For 10 films that contain aluminium, we calculated the electron affinity and ionisation energy with LDA, using CP2K. The results are collected in the table below. The calculations start from structures that had been relaxed with PBEsol.

```
crystal             crystal structure    film  electron affinity (eV)  ionisation energy (eV)
Al2B3P5(010)                       Cm   5.1 Å                    5.08                     5.2
InAlN2(100)                    Pmn2_1   8.2 Å                    4.58                     5.7
Al6As5P(010)                       Cm   6.0 Å                    5.17                     5.5
AlAgO2(11-20)                    R-3m   5.8 Å                    4.16                     5.6
Al3In2Sb5(11-20)                  R3m   6.7 Å                    4.89                     5.0
YAl2N3(110)                    Cmc2_1  15.0 Å                    1.87                     4.0
AlAs(10-10)                  wurtzite  17.4 Å                    3.87                     5.4
AlGa2In2As5(11-20)                R3m   6.2 Å                    4.83                     5.1
Al3In2As5(11-20)                  R3m   8.3 Å                    4.16                     5.3
AlGa3As2P2(11-20)                 R3m   3.9 Å                    3.90                     5.6
```

Of all entries, InAlN2(100) shows the highest ionisation energy and YAl2N3(110) the lowest, at 5.7 eV and 4.0 eV respectively. Within this table, the ionisation energy and the electron affinity show no clear relation.